Here we collect 10 point defects in crystals that contain strontium. For each, the maximum atomic spin moment and maximum gap near the Fermi level were calculated with HSE06, using VASP. All structures had first been relaxed with r2SCAN, and the calculations were then done on those structures.

```
crystal,crystal structure,defect,max. spin moment of an atom (μB),max. gap near the Fermi level (eV)
SrTiO3,I4/mcm,"Y-doped, cell of 40 atoms",0.093,3.134
SrAlGaS4,P4/nbm,"Hg-doped, cell of 28 atoms",0.129,2.997
Sr3Ti2O7,I4/mmm,"Ga-doped, cell of 48 atoms",0.135,3.034
SrS3,Aea2,25% Lu,0.198,0.868
Sr3GeO5,P-43m,"Al-doped, cell of 36 atoms",0.203,3.788
SrAu2O4,I4_1/a,"Au interstitial, cell of 29 atoms",0.221,1.922
Sr3AlO4F,I4/mcm,"Cd-doped, cell of 36 atoms",0.236,4.027
SrO,rock salt,"Si-doped, cell of 32 atoms",0.509,1.238
SrWO4,I4_1/a,"Lu-doped, cell of 24 atoms",0.684,3.874
SrSc2O4,Cmcm,"Sc vacancy, cell of 41 atoms",0.724,2.214
```

In this table, the maximum gap near the Fermi level and the maximum atomic spin moment show no clear relation to each other.